### Properties of crystals of two elements: densities

In the following table, 13 crystals of two elements are compared by their densities, as calculated with PET-OMat-S in UPET 0.3.1. Values of the mean atomic mass come from the chemical formula alone and are not outputs of the calculations.

| crystal | structure | mean atomic mass (u) | density (g/cm³) |
|---|---|---|---|
| MgO2 | Pa-3 | 18.8 | 3.18 |
| Be3Cu | C2/m | 22.6 | 4.28 |
| Na3P | ReO3 type | 25.0 | 0.99 |
| CoF2 | P4_2/mnm | 32.3 | 4.43 |
| Mg3Zr | Cu3Au type | 41.0 | 3.06 |
| NbO2 | I4_1/amd | 41.6 | 5.59 |
| SiGe | R-3m | 50.4 | 3.81 |
| NbC | Cmcm | 52.5 | 6.94 |
| Co7Cu3 | P3m1 | 60.3 | 9.00 |
| MgSe2 | Pa-3 | 60.7 | 4.37 |
| AlSb | Pmmn | 74.4 | 5.24 |
| NiRu | P-3m1 | 79.9 | 10.60 |
| MnIr | P4/mmm | 123.6 | 15.43 |

Among these crystals, MnIr shows the highest density (15.43 g/cm³), while Na3P shows the lowest (0.99 g/cm³). In most cases, a crystal with a higher density than another also has the higher mean atomic mass of the two. Against this tendency, the mean atomic mass of Be3Cu is lower than that of Mg3Zr, 22.6 u as opposed to 41.0 u, even though Be3Cu has the higher density of the two (4.28 g/cm³ as opposed to 3.06 g/cm³). Although its atoms are heavier, Mg3Zr is the less dense of the two, because they take up more room: 22.2 Å³ per atom against 8.8 Å³ for Be3Cu. The comparison of CoF2 with SiGe also runs against the tendency. With a density of 4.43 g/cm³, compared with 3.81 g/cm³ for SiGe, CoF2 has the higher density of the two, but its mean atomic mass is lower: 32.3 u against 50.4 u. Volume per atom explains why SiGe is less dense than CoF2 even with heavier atoms. The values are 21.9 Å³ for SiGe and 12.1 Å³ for CoF2.